**Calculated net spin moments per atom of crystals of space group C2/m that contain oxygen**

For 6 crystals of space group C2/m that contain oxygen I calculated the net spin moments per atom with PBE, using ABINIT, and the following table sets out the results. Unlike the other values, the mean atomic mass follows from the chemical formula and not from the calculations.

<table>
<tr><th>crystal</th><th>net moment per atom (μB)</th><th>mean atomic mass (u)</th></tr>
<tr><td>Ti2VWO8</td><td>0.24</td><td>38.21</td></tr>
<tr><td>LuFe2O4</td><td>0.00</td><td>50.09</td></tr>
<tr><td>MnH4Cl2O2</td><td>0.56</td><td>17.99</td></tr>
<tr><td>NiH4Cl2O2</td><td>0.22</td><td>18.40</td></tr>
<tr><td>HfV3O8</td><td>0.25</td><td>38.28</td></tr>
<tr><td>FeH4Cl2O2</td><td>0.44</td><td>18.09</td></tr>
</table>

The net spin moment per atom ranges from 0.00 μB for LuFe2O4 up to 0.56 μB for MnH4Cl2O2. If I compare two crystals from the table, the one with the larger net spin moment per atom more often than not has the lower mean atomic mass.

Compare HfV3O8 and NiH4Cl2O2. The net spin moment per atom is 0.25 μB for HfV3O8 and 0.22 μB for NiH4Cl2O2, the mean atomic mass 38.28 u and 18.40 u. Here the crystal with the larger net spin moment per atom has the higher mean atomic mass, contrary to the trend. The 3 crystals that contain chlorine have a mean net spin moment per atom of 0.41 μB, the others one of 0.16 μB.